Table of effective hole mass and mean nearest-neighbour distance, crystals that contain arsenic

The table gives effective hole mass and mean nearest-neighbour distance of 8 crystals that contain arsenic. These are calculated values, obtained with r2SCAN+D4 in VASP.

\begin{tabular}{lrrr}
\hline
crystal & structure & hole mass (mₑ) & mean nearest-neighbour distance (Å) \\
\hline
Ag3AsO3 & R3c & 1.085 & 1.974 \\
Ag6AsPO6 & R3 & 0.832 & 1.947 \\
Al2AsP & R3m & 0.309 & 2.385 \\
Al2GaAs2P & Imm2 & 0.260 & 2.390 \\
Al4SbAs3 & Amm2 & 0.253 & 2.479 \\
Al4GaInAs6 & C222 & 0.237 & 2.464 \\
AlInAsP & Pmm2 & 0.230 & 2.447 \\
GaAs & wurtzite & 0.146 & 2.442 \\
\hline
\end{tabular}

The mean nearest-neighbour distance ranges from 1.947 Å for Ag6AsPO6 to 2.479 Å for Al4SbAs3. Sorting by mean nearest-neighbour distance roughly reverses the order by effective hole mass. A larger mean nearest-neighbour distance mostly means a smaller effective hole mass. Al4SbAs3 and GaAs do not fit. With 2.479 Å against 2.442 Å, Al4SbAs3 has the larger mean nearest-neighbour distance. Its effective hole mass, 0.253 mₑ, is nonetheless larger than that of GaAs, 0.146 mₑ.